Minimum direct gap, surface energy and electron affinity of films with (0001) faces

The following table gathers 7 films with (0001) faces. For each of them, the minimum direct gap, surface energy and electron affinity were obtained by calculation with PBE in SIESTA 5.4.2.

```
crystal       crystal structure    film  minimum direct gap (eV)  surface energy (J/m²)  electron affinity (eV)
Ga2O3(0001)                R-3c   9.1 Å                      2.7                   1.01                     4.2
GaInO3(0001)                R-3  14.3 Å                      1.6                   1.10                     4.5
Y2O3(0001)                 R-3c   7.6 Å                      3.3                   1.42                     0.7
Al2O3(0001)                R-3c   6.6 Å                      5.0                   1.71                     1.9
TiC(0001)              P6_3/mmc   8.6 Å                      0.4                   1.79                     3.7
SiO2(0001)               P3_221  10.9 Å                      3.8                   2.35                     4.7
Si3N4(0001)              P6_3/m   5.9 Å                      2.2                   2.70                     3.9
```

The highest surface energy in the table belongs to Si3N4(0001) (2.70 J/m²), the lowest to Ga2O3(0001) (1.01 J/m²). In this set of crystals, knowing the surface energy tells us little about the minimum direct gap. The two show no clear connection.